## Table of work function and mean nearest-neighbour distance for films with (110) faces that contain antimony

For 11 films with (110) faces that contain antimony, the work function and mean nearest-neighbour distance below were calculated with r2SCAN in VASP.

\begin{tabular}{lrrrr}
\hline
crystal & crystal structure & film & work function (eV) & mean nearest-neighbour distance (Å) \\
\hline
Al2SbN(110) & – & 9 Å, N at the surface & 4.83 & 2.153 \\
BSb(110) & zinc blende & 5.5 Å & 5.25 & 2.250 \\
RhSb3(110) & Im-3 & 9.8 Å & 4.70 & 2.577 \\
YPtSb(110) & half-Heusler & 9.2 Å & 3.57 & 2.756 \\
NbFeSb(110) & half-Heusler & 6.2 Å & 4.14 & 2.475 \\
ZrCoSb(110) & half-Heusler & 6.5 Å & 3.97 & 2.533 \\
TaFeSb(110) & half-Heusler & 4.2 Å & 4.16 & 2.374 \\
ZnSnSb2(110) & I-42d & 6.7 Å & 4.75 & 2.684 \\
ScNiSb(110) & half-Heusler & 6.4 Å & 3.95 & 2.547 \\
SbO2(110) & C2/c & 7.9 Å & 6.55 & 1.955 \\
MgCuSb(110) & half-Heusler & 10.9 Å & 4.01 & 2.614 \\
\hline
\end{tabular}

Crystals with a larger work function mostly have a smaller mean nearest-neighbour distance. Compare ZnSnSb2(110) and ZrCoSb(110): the work function is 4.75 eV against 3.97 eV, the mean nearest-neighbour distance 2.684 Å against 2.533 Å, so ZnSnSb2(110) combines a larger work function with a mean nearest-neighbour distance that is larger. The work function is largest for SbO2(110) (6.55 eV) and smallest for YPtSb(110) (3.57 eV).